This table reports calculated maximum zone-centre phonon frequency without LO shift, minimum optical phonon frequency and formation energy for 9 crystals of three elements. The calculations were made with PBEsol in GPAW 26.7.0. The mean atomic mass follows directly from the formula and does not depend on the calculations.

```
crystal   structure  max. phonon at Γ, no LO shift (cm⁻¹)  min. optical phonon at Γ (cm⁻¹)  formation energy (eV/atom)  mean atomic mass (u)
ScTaO4        I-4m2                                   677                              108                     -3.2277                    48
MgZnO2          R3m                                   540                              115                     -2.0450                    30
TiAl5Ir      P4/mmm                                   370                              143                     -0.5242                    54
Al3SbAs2       Imm2                                   351                               71                     -0.3115                    59
Li2HgI4       P-42m                                   316                               31                     -1.0093                   103
Zn3TeSe2      I-4m2                                   219                               55                     -0.5611                    80
Cd4TeSe3      P-43m                                   179                               39                     -0.5083                   102
AgPd2Bi     Heusler                                   144                              106                     -0.2040                   132
BaSrBi         Imm2                                   111                               39                     -0.7936                   145
```

As a tendency, the maximum zone-centre phonon frequency without LO shift and the mean atomic mass run in opposite directions: the crystals whose maximum zone-centre phonon frequency without LO shift is higher mostly have a mean atomic mass that is lower. The tendency does not hold for ScTaO4 and MgZnO2. The maximum zone-centre phonon frequency without LO shift is 677 cm⁻¹ for ScTaO4 and 540 cm⁻¹ for MgZnO2, so it is higher for ScTaO4, whereas the mean atomic mass of ScTaO4 (48 u) is higher than that of MgZnO2 (30 u). The maximum zone-centre phonon frequency without LO shift ranges from 111 cm⁻¹ for BaSrBi to 677 cm⁻¹ for ScTaO4.